## Overview of bulk modulus, formation energy, elastic constant C44 and shear modulus in crystals of two elements

The table below lists the bulk modulus, formation energy, elastic constant C44 and shear modulus of 6 crystals of two elements, all calculated with SOGGA in VASP 6.6.1.

\begin{tabular}{lrrrrr}
\hline
crystal & structure & bulk modulus (GPa) & formation energy (eV/atom) & C44 (GPa) & shear modulus (GPa) \\
\hline
HfSe & NiAs type & 144.73 & -1.226 & 157 & 97.8 \\
MnSe & NiAs type & 47.82 & -0.274 & 46 & 33.9 \\
PtPb2 & fluorite & 87.88 & -0.125 & 11 & 17.1 \\
InAs & rock salt & 76.32 & -0.056 & 16 & 28.9 \\
Nb3W & Fm-3m & 219.11 & -0.033 & 40 & 53.5 \\
InP & rock salt & 89.63 & -0.023 & 27 & 39.2 \\
\hline
\end{tabular}

On the whole, elastic constant C44 and shear modulus rise together here: a higher elastic constant C44 usually comes with a higher shear modulus. One exception is MnSe. Its elastic constant C44 is higher than that of Nb3W (46 GPa against 40 GPa), yet its shear modulus is lower (33.9 GPa against 53.5 GPa).